### Crystals of three elements: band gap and effective electron mass

I ran WC calculations in GPAW 26.7.0 for 9 crystals of three elements, and the table gives the resulting band gap and effective electron mass. The geometries used here come from an earlier relaxation with rev-vdW-DF2. Unlike the other columns, the mean atomic mass is taken from the formula rather than from any calculation.

| crystal | mean atomic mass (u) | band gap (eV) | electron mass (mₑ) |
|---|---|---|---|
| Sc2Ge2Se5 (P-3m1) | 70.0 | 0.7 | 0.227 |
| Ge2SeS (P2_1/m) | 64.1 | 0.9 | 0.246 |
| MgGeO2 (P4/nmm) | 32.2 | 0.9 | 0.442 |
| CdPbO2 (P4/nmm) | 87.9 | 1.1 | 0.488 |
| GeSnCl4 (C2/m) | 55.5 | 2.3 | 0.566 |
| CdSnCl4 (C2/m) | 62.2 | 2.8 | 0.643 |
| BaSnCl4 (R-3m) | 66.3 | 3.6 | 0.766 |
| SnPbCl4 (C2/m) | 78.0 | 2.4 | 0.779 |
| ZnSnS2 (P-6m2) | 62.1 | 1.0 | 0.862 |

On the whole, the band gap follows the effective electron mass: where the effective electron mass is larger, the band gap is usually larger too. An exception is ZnSnS2: its effective electron mass (0.862 mₑ) is larger than that of CdSnCl4 (0.643 mₑ), yet its band gap (1.0 eV) is smaller than that of CdSnCl4 (2.8 eV).

It is usual for WC to give band gaps below the measured ones.